Listed here are 13 crystals of space group I-42m together with their density, mean nearest-neighbour distance and formation energy, as calculated in Quantum ESPRESSO 7.5 at the PBE level. The mean atomic mass given for each crystal follows from its formula alone.

```
crystal	mean atomic mass (u)	density (g/cm³)	mean nearest-neighbour distance (Å)	formation energy (eV/atom)
BaHf2PbO6	79.8	9.08	2.23	-2.96
NaLaHf2O6	61.5	7.50	2.18	-3.25
NaLaPb2O6	67.2	7.46	2.26	-1.54
CaRu2PbO6	54.5	7.45	2.10	-1.35
BaZr2PbO6	62.3	7.00	2.24	-2.87
La4MnFeRu2Si4	81.7	6.44	2.62	-0.64
LuScAl2O6	37.0	6.31	1.94	-3.15
AlGaIn2N4	47.8	5.91	2.00	-0.36
NaLaZr2O6	44.0	5.30	2.19	-3.16
NaLaTi2O6	35.4	4.99	2.08	-3.03
ScTi2CuO6	30.0	4.66	2.02	-2.51
GeNi2O4	36.3	4.58	1.84	-0.93
Na2InAgH4O4	28.1	3.72	1.48	-0.93
```

BaHf2PbO6 has the highest density in the table, at 9.08 g/cm³, while Na2InAgH4O4 has the lowest, at 3.72 g/cm³. Crystals with a higher mean atomic mass generally have a higher density as well, though not without exception. The tendency does not hold for La4MnFeRu2Si4 and NaLaHf2O6. Although La4MnFeRu2Si4 has a higher mean atomic mass (81.7 u, against 61.5 u for NaLaHf2O6), its density of 6.44 g/cm³ is lower than the 7.50 g/cm³ of NaLaHf2O6. More room per atom, 21.1 Å³ against 13.6 Å³, explains why La4MnFeRu2Si4 is less dense than NaLaHf2O6 although its atoms are heavier. Density being mean atomic mass divided by volume per atom, the volume wins out here. Moving one element down its group gives the series NaLaTi2O6 4.99 g/cm³, NaLaZr2O6 5.30 g/cm³, NaLaHf2O6 7.50 g/cm³. The density goes up at each step. Crystals that contain lead, of which there are 4, have a mean density of 7.75 g/cm³. The rest average 5.49 g/cm³. With PBE, calculated volumes are typically slightly above measured values, and the densities correspondingly slightly below.